## Data set on crystals of space group P4/mmm: elastic constant C44 and density

This section reports the elastic constant C44 and density of 11 crystals of space group P4/mmm. The values were calculated with MACE, using MACE-MPA-0.

```
crystal    C44 (GPa)  density (g/cm³)
Y2PBr3         10.86              4.1
Na6IClO2       21.33              2.7
NaLiIn2O2      26.47              5.2
MgAlNi6C2      35.70              6.5
ScRuBi2O6      40.10              8.3
Zn2SO          45.82              5.6
Nb2CoRu        48.68              9.3
HfNbO4         48.69              8.6
CsLiNb2O6      69.47              5.2
FePd           96.05              9.6
MnCo6Pt       126.55             10.6
```

The lowest density was calculated for Na6IClO2, 2.7 g/cm³, whereas MnCo6Pt reaches the highest density in the set, 10.6 g/cm³. A broad positive relation between density and elastic constant C44 is observed: a higher density mostly goes with a higher elastic constant C44. A counterexample is ScRuBi2O6, whose density (8.3 g/cm³) is higher than that of CsLiNb2O6 (5.2 g/cm³) but whose elastic constant C44 (40.10 GPa) is lower than the value for CsLiNb2O6 (69.47 GPa).